Crystals of space group Pm-3n: minimum optical phonon frequency, formation energy, density of states near the Fermi level and maximum zone-centre phonon frequency without LO shift

The table lists minimum optical phonon frequency, formation energy, density of states near the Fermi level and maximum zone-centre phonon frequency without LO shift for 6 crystals of space group Pm-3n. All values were calculated with PBEsol in GPAW 26.7.0.

| crystal | min. optical phonon at Γ (cm⁻¹) | formation energy (eV/atom) | DOS within 0.2 eV of the Fermi level (states/eV per atom) | max. phonon at Γ, no LO shift (cm⁻¹) |
|---|---|---|---|---|
| Ta3Sb | 89.5 | -0.15 | 0.3 | 222 |
| Re3Ge | -64.4 | 0.48 | 0.9 | 214 |
| Cr3Sn | 96.0 | 0.20 | 0.9 | 300 |
| Zr3Tl | 76.7 | -0.21 | 1.0 | 245 |
| Nb3Pt | 67.9 | -0.42 | 1.2 | 270 |
| Zr3Sn | 91.2 | -0.43 | 1.4 | 232 |

The formation energy ranges from -0.43 eV/atom for Zr3Sn to 0.48 eV/atom for Re3Ge. Compare formation energy and density of states near the Fermi level. In most cases, the crystal with the higher formation energy has the lower density of states near the Fermi level. Re3Ge and Ta3Sb are one exception. The formation energy of Re3Ge is higher (0.48 eV/atom against -0.15 eV/atom). But its density of states near the Fermi level is higher (0.9 states/eV per atom against 0.3 states/eV per atom). A negative frequency in this table is not a real negative value. It stands for an imaginary frequency. So the structure, in this form, is not stable.